Distance to the site's neighbours and substitution energy for arsenic-doped crystals

Calculations with r2SCAN+rVV10 in the unnamed code supplied the distance to the site's neighbours and substitution energy shown here for 10 arsenic-doped crystals.

\begin{tabular}{lrrrr}
\hline
crystal & crystal structure & defect & mean distance to neighbours (Å) & substitution energy (eV) \\
\hline
Co & hcp & As-doped, cell of 36 atoms & 2.5072 & 0.1 \\
WO3 & P4/nmm & As-doped, cell of 32 atoms & 1.7782 & 7.0 \\
SrTiO3 & I4/mcm & As-doped, cell of 40 atoms & 1.8440 & 7.2 \\
SnS2 & P6\_3mc & As-doped, cell of 24 atoms & 2.5215 & 1.9 \\
FeGe2 & I4/mcm & As-doped, cell of 24 atoms & 2.9115 & 0.0 \\
Sc2BiP & P6\_3/mmc & As-doped, cell of 32 atoms & 2.8207 & -1.2 \\
W2N3 & P6\_3/mmc & As-doped, cell of 40 atoms & 2.2478 & -0.2 \\
ZrHf2Se4S2 & Cm & As-doped, cell of 27 atoms & 2.6552 & 2.7 \\
Hf2PtS6 & P-3m1 & As-doped, cell of 36 atoms & 2.6396 & 3.1 \\
SiC & P6\_3mc & As-doped, cell of 32 atoms & 1.9378 & 3.7 \\
\hline
\end{tabular}

Across the table, distance to the site's neighbours mostly falls as substitution energy increases, so a higher substitution energy tends to mean a smaller distance to the site's neighbours. For As-doped ZrHf2Se4S2 (substitution energy 2.7 eV, distance to the site's neighbours 2.6552 Å) and As-doped W2N3 (substitution energy -0.2 eV, distance to the site's neighbours 2.2478 Å), the tendency fails: the higher substitution energy belongs to As-doped ZrHf2Se4S2, yet its distance to the site's neighbours is larger. As-doped SrTiO3 has the highest substitution energy in the table, at 7.2 eV, and As-doped Sc2BiP the lowest, at -1.2 eV.

All defects are neutral. Their energies refer to atoms exchanged with the pure elements.